For 15 crystals of space group P2_13, the table gives the entropy at 298 K, Grüneisen parameter, minimum optical phonon frequency and shear modulus as calculated with PET-OMAD-S in UPET.

```
crystal	entropy at 298 K (J/(K·mol of atoms))	Grüneisen parameter at 300 K	min. optical phonon at Γ (cm⁻¹)	shear modulus (GPa)
SnSO	25.2	1.095	106	27
PdAsSe	34.7	1.284	75	36
NiBiSe	38.3	1.671	62	43
GaRh	34.3	2.203	94	56
HfSO	23.4	1.214	101	57
NiSbS	30.1	1.570	89	58
OsSi	26.2	0.983	106	65
IrSbTe	35.1	1.471	87	76
IrSbSe	32.5	1.370	95	77
AlRu	25.9	1.845	110	77
CoSbS	25.9	1.467	110	87
IrSbS	28.6	1.411	97	87
IrAsSe	29.2	1.427	112	100
TcSi	24.0	1.762	126	102
FeSi	19.8	1.554	199	128
```

A higher shear modulus mostly goes with a higher minimum optical phonon frequency. A counterexample is IrSbTe, whose shear modulus of 76 GPa is higher than the 27 GPa of SnSO, while its minimum optical phonon frequency, 87 cm⁻¹, is lower than the 106 cm⁻¹ found for SnSO.